Here we summarize PBE calculations in SIESTA 5.4.2 of the surface energy, maximum atomic spin moment and work function for 14 films that contain nickel.

\begin{tabular}{lrrrrr}
\hline
crystal & crystal structure & film & surface energy (J/m²) & max. spin moment of an atom (μB) & work function (eV) \\
\hline
Fe5Ni(010) & Cmmm & 12.1 Å & 2.8 & 2.862 & 4.44 \\
Fe2Ni(110) & I4/mmm & 5.3 Å & 2.6 & 2.992 & 4.17 \\
FeCoNi(11-20) & P3m1 & 4.0 Å & 2.5 & 2.893 & 4.41 \\
Co3NiCu(010) & Imm2 & 7.1 Å & 2.5 & 1.846 & 4.41 \\
NiPt(110) & P4/mmm & 5.8 Å & 2.3 & 0.877 & 4.96 \\
Ni2Rh3(100) & C2/m & 7.5 Å & 2.3 & 0.829 & 4.56 \\
FeNi3(111) & Cu3Au type & 4.1 Å & 2.3 & 2.924 & 4.81 \\
NiCu(11-20) & R-3m & 7.5 Å & 2.3 & 0.602 & 4.21 \\
MnCo2Ni(110) & Pmm2 & 8.2 Å & 2.3 & 3.705 & 4.40 \\
CoNiCuIr(110) & Pmm2 & 4.2 Å & 2.3 & 1.866 & 4.88 \\
MnNi2(110) & I4/mmm & 9.3 Å & 2.2 & 4.126 & 3.99 \\
Ni3Pt(111) & Cu3Au type & 6.3 Å & 2.1 & 0.841 & 4.90 \\
MnAl2Ni(110) & P4/mmm & 5.9 Å & 1.9 & 3.272 & 4.48 \\
NiMoSi(110) & half-Heusler & 5.9 Å & 1.7 & 0.000 & 4.14 \\
\hline
\end{tabular}

The maximum atomic spin moment spans from 0.000 μB for NiMoSi(110) to 4.126 μB for MnNi2(110). We see no clear trend linking the maximum atomic spin moment to the work function in this set. The mean maximum atomic spin moment is 3.701 μB for the 3 crystals that contain manganese and 1.685 μB for all others.